### Densities of states near the Fermi level for crystals that contain oxygen

We calculated the densities of states near the Fermi level for 14 crystals that contain oxygen with PBE in GPAW, and the results are listed below. Keep in mind that the structures were first relaxed with PBEsol, and only then were the values calculated with another method. You do not need a calculation for the mean atomic mass: it comes straight from the formula.

```
crystal            DOS within 0.2 eV of the Fermi level (states/eV per atom)  mean atomic mass (u)
PdAs2O6 (P-31m)                                                        0.434                 39.14
NaAgH2O2 (Pm)                                                          0.045                 27.48
TaTeO (Pmn2_1)                                                         0.615                108.18
La2PtSnO6 (R-3)                                                        0.433                 68.76
TiIrO4 (Cmmm)                                                          0.376                 50.68
LiSnO3 (P4mm)                                                          0.697                 34.73
Zr2NbO6 (Immm)                                                         0.629                 41.26
CaCuO2 (Cmcm)                                                          0.172                 33.91
KLaSnBiO6 (F-43m)                                                      0.106                 60.17
CdSnO2 (P4/mmm)                                                        0.118                 65.78
HfVO4 (R-3m)                                                           0.485                 48.90
PtO2 (rutile)                                                          0.474                 75.69
Rb2Sn2O5 (P4/mmm)                                                      0.083                 54.26
VRuO4 (Cmmm)                                                           0.575                 36.00
```

Of all the crystals in the table, LiSnO3 has the highest density of states near the Fermi level, 0.697 states/eV per atom, and NaAgH2O2 has the lowest, 0.045 states/eV per atom. If you compare the density of states near the Fermi level with the mean atomic mass, no clear pattern shows up in this table.